**Computed substitution energy and maximum gap near the Fermi level for point defects in crystals that contain silicon**

Calculated with PBEsol in Quantum ESPRESSO 7.5, the substitution energy and maximum gap near the Fermi level of 7 point defects in crystals that contain silicon are collected in the table below.

```
crystal    crystal structure                      defect  substitution energy (eV)  max. gap near the Fermi level (eV)
SiGe                      Cm  Al-doped, cell of 32 atoms                      0.56                                 0.4
Si2GeN4                   Cc  In-doped, cell of 28 atoms                      2.72                                 3.2
HfSiSn2O8               Cmm2  Ge-doped, cell of 48 atoms                      0.41                                 2.0
TiSiC2                  P3m1  In-doped, cell of 36 atoms                      3.30                                 0.4
Si3N4                   P31c  Sb-doped, cell of 28 atoms                      6.69                                 1.6
SiGe3                     Cm  As-doped, cell of 36 atoms                      0.59                                 0.2
Si2SnN4                   Pm  Sb-doped, cell of 28 atoms                      6.06                                 0.6
```

The maximum gap near the Fermi level gives no clear indication of the substitution energy here. Averaged over the 3 crystals that contain nitrogen, the substitution energy comes to 5.16 eV. For the others the mean is 1.21 eV. At 6.69 eV, the substitution energy of Sb-doped Si3N4 is the highest in the set. That of Ge-doped HfSiSn2O8, 0.41 eV, is the lowest.